## Density, band gap and volume per atom of crystals that contain sulfur

What follows are calculated density, band gap and volume per atom for 8 crystals that contain sulfur. I did the calculations in CP2K at the LDA level.

```
crystal              density (g/cm³)  band gap (eV)  volume per atom (Å³)
Co3Ni3Sn4Te2S2 (Cm)            8.265          0.000                 16.46
Hg4SeS3 (Cm)                   7.930          0.000                 25.59
Bi2Sb6Te6Se5S (Pm)             6.795          0.183                 28.61
Ge5Te2Se2S (Cm)                5.888          0.294                 22.80
Sb2S3 (R-3m)                   4.961          0.000                 22.74
Ti2Sn2SeS7 (P3m1)              4.364          0.000                 20.19
MgZn2CdSeS3 (Cm)               4.227          1.518                 21.74
Na2S (antifluorite)            1.980          2.422                 21.82
```

I can't find any clear relation between density and volume per atom in this table. For reference, density equals the mean atomic mass (in u) divided by the volume per atom (in Å³), multiplied by 1.6605 for g/cm³. The volume per atom ranges from 16.46 Å³ for Co3Ni3Sn4Te2S2 up to 28.61 Å³ for Bi2Sb6Te6Se5S.

I would expect the measured band gaps to be larger, since LDA usually underestimates them.